**Calculated Poisson's ratio and transverse speed of sound for crystals of three elements**

The following table gives calculated values of Poisson's ratio and transverse speed of sound for 10 crystals of three elements. All calculations used PBEsol and were run in VASP.

```
crystal            Poisson's ratio  transverse speed of sound (km/s)
ZrZnCu2 (Heusler)             0.35                               2.4
Si5Ge2Sn (Amm2)               0.24                               3.6
ScAsO4 (Cmmm)                 0.27                               4.7
Cr3InN (Pm-3m)                0.28                               3.9
Pb6SeS5 (P-3m1)               0.27                               2.0
Ba3SrS4 (Pm-3m)               0.26                               2.5
SrPd2Si2 (I4/mmm)             0.30                               2.7
In2Cu2Au (P3m1)               0.34                               1.9
Pb3Te2S (P-3m1)               0.26                               1.8
HfTaIr6 (Fm-3m)               0.25                               3.1
```

At one end of the transverse speed of sound range stands ScAsO4 with 4.7 km/s. At the other end stands Pb3Te2S with 1.8 km/s. The Poisson's ratio and the transverse speed of sound show no clear relation in this table. Of the crystals in the table, 3 contain sulfur. Their mean transverse speed of sound is 2.1 km/s, against 3.2 km/s for the others.